### Films with (11-20) faces that contain silver: mean nearest-neighbour distance and surface energy

The numbers below are calculated, not measured. They give mean nearest-neighbour distance and surface energy for 9 films with (11-20) faces that contain silver, from EAM runs in LAMMPS 22 Jul 2025.

\begin{tabular}{lrrrr}
\hline
crystal & crystal structure & film & mean nearest-neighbour distance (Å) & surface energy (J/m²) \\
\hline
Ag(11-20) & hcp & 4.4 Å & 2.7915 & 0.8 \\
Al3Ag(11-20) & P-6m2 & 10.1 Å & 2.7719 & 1.1 \\
AlAg(11-20) & R-3m & 5.8 Å & 2.7590 & 1.1 \\
AgAu(11-20) & R-3m & 7.2 Å & 2.7540 & 1.1 \\
Al2NiAg(11-20) & R3m & 7.1 Å & 2.6164 & 1.2 \\
AlCuAg(11-20) & R3m & 5.7 Å & 2.5922 & 1.3 \\
CoAg(11-20) & WC type & 5.4 Å & 2.5237 & 1.3 \\
Cu4Ag3Pt(11-20) & R3m & 4.1 Å & 2.5756 & 1.6 \\
AgPt(11-20) & R-3m & 5.6 Å & 2.6355 & 1.8 \\
\hline
\end{tabular}

Mean nearest-neighbour distance and surface energy tend to go opposite ways. Where the mean nearest-neighbour distance is larger, the surface energy is usually lower. Compare AgPt(11-20) with CoAg(11-20). AgPt(11-20) has a larger mean nearest-neighbour distance (2.6355 Å against 2.5237 Å). Its surface energy, though, is higher: 1.8 J/m² against 1.3 J/m². Of all these crystals, AgPt(11-20) has the highest surface energy and Ag(11-20) the lowest. The values are 1.8 J/m² and 0.8 J/m².